Calculations with PW91 in SIESTA 5.4.2 gave the formation energy and mean nearest-neighbour distance of 7 crystals of space group P4mm, which the table reports.

```
crystal,formation energy (eV/atom),mean nearest-neighbour distance (Å)
Ga4NiCu4Pd,-0.1183,2.5864
Ga4NiCu4Ir,-0.0782,2.5752
TiTaNbCo9,-0.1976,2.5378
Ba2ZrTiO6,-3.3647,2.1581
Ba2SrTi3O9,-3.3243,2.0892
ZrTiPb2O6,-2.4887,2.0653
BaCaTi2O6,-3.3590,2.0450
```

Ga4NiCu4Pd shows the largest mean nearest-neighbour distance in the table, 2.5864 Å. The smallest mean nearest-neighbour distance, 2.0450 Å, belongs to BaCaTi2O6. As a tendency, the crystals with the larger mean nearest-neighbour distances also have the higher formation energies. The tendency does not hold for Ba2ZrTiO6 compared with ZrTiPb2O6. Although the mean nearest-neighbour distance of Ba2ZrTiO6 is larger, at 2.1581 Å against 2.0653 Å, its formation energy of -3.3647 eV/atom is lower than the -2.4887 eV/atom of ZrTiPb2O6.